Calculations with AM05 in SIESTA yield the band gap, density and volume per atom of 13 crystals of three elements, which the table collects.

| crystal | band gap (eV) | density (g/cm³) | volume per atom (Å³) |
|---|---|---|---|
| CaPd2P2 (I4/mmm) | 0.00 | 6.40 | 16.35 |
| Cd2PbS3 (Cmmm) | 0.00 | 5.94 | 24.62 |
| CuBiS2 (I-42d) | 0.16 | 5.75 | 24.30 |
| AgSbSe2 (P3m1) | 0.51 | 5.41 | 29.73 |
| In4Ni3Ag (P4/mmm) | 0.00 | 9.54 | 16.18 |
| SrCuO2 (P4/mmm) | 0.00 | 5.81 | 13.09 |
| LiGa2Pt (Heusler) | 0.00 | 9.96 | 14.23 |
| ZrTi4N5 (Immm) | 0.00 | 5.93 | 9.87 |
| InNi2Au (P4/mmm) | 0.00 | 12.62 | 14.11 |
| Zn4Se3S (P3m1) | 1.52 | 4.94 | 22.29 |
| Co2AgRh (P3m1) | 0.00 | 10.55 | 12.94 |
| NiCu2Sn (Cmcm) | 0.00 | 9.46 | 13.36 |
| KSbS2 (C2/c) | 1.51 | 3.04 | 30.72 |

A larger band gap is, for the most part, accompanied by a larger volume per atom. The tendency does not hold for Zn4Se3S and Cd2PbS3. Although Zn4Se3S has a larger band gap (1.52 eV, compared with 0.00 eV), its volume per atom is smaller: 22.29 Å³ against 24.62 Å³. The largest volume per atom in the table belongs to KSbS2, the smallest volume per atom to ZrTi4N5. For Zn4Se3S and KSbS2, the band gap is almost the same (1.52 eV and 1.51 eV), while the volume per atom is 22.29 Å³ for the first and 30.72 Å³ for the second. A mean volume per atom of 25.48 Å³ is found for the 4 crystals that contain sulfur, compared with 15.54 Å³ for the rest.